**Summary: band gap, effective electron mass and effective hole mass of crystals of space group R3m**

For 8 crystals of space group R3m I computed the band gap, effective electron mass and effective hole mass with PBEsol in VASP 6.6.1. The table gives the results.

| crystal | band gap (eV) | electron mass (mₑ) | hole mass (mₑ) |
|---|---|---|---|
| Ga7As6P | 0.559 | 0.04 | 0.091 |
| Al8Sb4As3P | 0.394 | 0.11 | 0.199 |
| B4Sb2AsP | 0.416 | 0.32 | 0.234 |
| Mg2Zn2Te3Se | 0.613 | 0.11 | 0.282 |
| Mg2Zn2CdS5 | 1.706 | 0.18 | 0.564 |
| MgSc3ZnAlO8 | 3.768 | 0.41 | 1.035 |
| NaLiNb2O6 | 2.510 | 0.75 | 1.596 |
| Ti3ZnCdO8 | 1.938 | 0.63 | 1.933 |

NaLiNb2O6 has the largest effective electron mass in the table (0.75 mₑ), and Ga7As6P has the smallest effective electron mass (0.04 mₑ). The effective hole mass and the effective electron mass tend to go together: a larger effective hole mass mostly comes with a larger effective electron mass. Mg2Zn2Te3Se and B4Sb2AsP go against this. Mg2Zn2Te3Se has the larger effective hole mass of the two (0.282 mₑ against 0.234 mₑ), but its effective electron mass of 0.11 mₑ is smaller than the 0.32 mₑ of B4Sb2AsP. Averaged over the 3 crystals that contain oxygen, the effective electron mass is 0.60 mₑ, against 0.15 mₑ for the rest.